## Minimum direct gaps across crystals that contain phosphorus

The table below collects the minimum direct gaps for 11 crystals that contain phosphorus, computed with AM05 in SIESTA 5.4.2. Before any of these calculations, the crystal structures had been relaxed with r2SCAN, which is another method. Keep in mind that the mean atomic mass is not an output of the calculations, because the formula fixes it.

| crystal | structure | minimum direct gap (eV) | mean atomic mass (u) |
|---|---|---|---|
| BaHfP2O8 | P-3m1 | 4.40 | 42.1 |
| BP | zinc blende | 3.37 | 20.9 |
| B6PN5 | Cm | 2.09 | 13.8 |
| Ca2PI | R-3m | 1.99 | 59.5 |
| Al4GaAsP4 | R3m | 1.87 | 37.6 |
| RhPSe | P2_13 | 1.46 | 71.0 |
| ZnGeP2 | I-42d | 1.44 | 50.0 |
| AlGaIn3P5 | Imm2 | 1.24 | 59.6 |
| OsP2 | Pnnm | 1.04 | 84.1 |
| Ga2InP3 | P6_3mc | 0.93 | 57.9 |
| Ga2In4As3P3 | Cm | 0.28 | 76.4 |

Nothing in the table has a minimum direct gap above that of BaHfP2O8, 4.40 eV, or below that of Ga2In4As3P3, 0.28 eV. As a rough rule in this table, a larger minimum direct gap goes along with a lower mean atomic mass, with some exceptions.

Take RhPSe and Ga2InP3, though. The minimum direct gap of RhPSe is larger, 1.46 eV to 0.93 eV, but its mean atomic mass, at 71.0 u, is higher than the 57.9 u of Ga2InP3. Split the table into the 3 crystals that contain indium and the others, and the mean minimum direct gap is 0.82 eV for the first group and 2.21 eV for the second.